# Mean nearest-neighbour distance and work function in a set of films with (11-20) faces

This table collects AM05 results for the mean nearest-neighbour distance and work function of 10 films with (11-20) faces. I performed the calculations with SIESTA.

| crystal | crystal structure | film | mean nearest-neighbour distance (Å) | work function (eV) |
|---|---|---|---|---|
| CaMg(11-20) | R-3m | 14.8 Å | 3.37 | 1.76 |
| ZrHf(11-20) | WC type | 6.3 Å | 2.98 | 2.51 |
| SrAlGa(11-20) | – | 11 Å, Al at the surface | 2.83 | 3.22 |
| Sr5Al3Ga5Sn2(11-20) | – | 11 Å, Sn at the surface | 2.83 | 3.39 |
| CuPt(11-20) | – | 10 Å, Cu at the surface | 2.57 | 4.76 |
| TiRh(11-20) | R-3m | 8.8 Å | 2.56 | 3.35 |
| Co2Cu5Pt7(11-20) | – | 10 Å, Co at the surface | 2.55 | 4.56 |
| Ni2Cu5Pt7(11-20) | – | 10 Å, Ni at the surface | 2.54 | 4.73 |
| AlCoRh(11-20) | P3m1 | 4.0 Å | 2.43 | 3.98 |
| NiRu2(11-20) | P-3m1 | 3.9 Å | 2.43 | 3.95 |

In terms of work function, CuPt(11-20) (4.76 eV) and CaMg(11-20) (1.76 eV) mark the two ends of the set. Crystals with a larger mean nearest-neighbour distance tend to have a smaller work function. An exception is found for CuPt(11-20) and NiRu2(11-20): the mean nearest-neighbour distance of CuPt(11-20) is larger (2.57 Å against 2.43 Å), yet its work function is larger (4.76 eV against 3.95 eV). A nearly identical mean nearest-neighbour distance (2.56 Å for TiRh(11-20), 2.55 Å for Co2Cu5Pt7(11-20)) does not imply a similar work function: the values are 3.35 eV and 4.56 eV.